## Calculated electron affinity, ionisation energy and band gap for sheets that contain tellurium

The electron affinity, ionisation energy and band gap of 6 sheets that contain tellurium were computed in SIESTA at the LDA level and are listed here. All calculations use structures previously relaxed with PBE+D3(BJ).

| crystal | form | electron affinity (eV) | ionisation energy (eV) | band gap (eV) |
|---|---|---|---|---|
| WTeSe | 4 layers | 3.7 | 4.291 | 0.6 |
| ScSbTe3 | single layer | 5.1 | 5.495 | 0.4 |
| Bi2Te3 | 2 layers | 4.7 | 5.235 | 0.6 |
| Sc2Te3 | 3 layers | 5.2 | 5.378 | 0.2 |
| As2Te3 | single layer | 4.2 | 4.933 | 0.7 |
| Bi3SbTe6 | single layer | 4.6 | 5.483 | 0.9 |

Crystals with a larger electron affinity mostly have a smaller band gap. Bi3SbTe6 and WTeSe run against this tendency: Bi3SbTe6 has the larger electron affinity (4.6 eV against 3.7 eV), yet its band gap is larger, 0.9 eV against 0.6 eV. The band gap ranges from 0.2 eV for Sc2Te3 to 0.9 eV for Bi3SbTe6.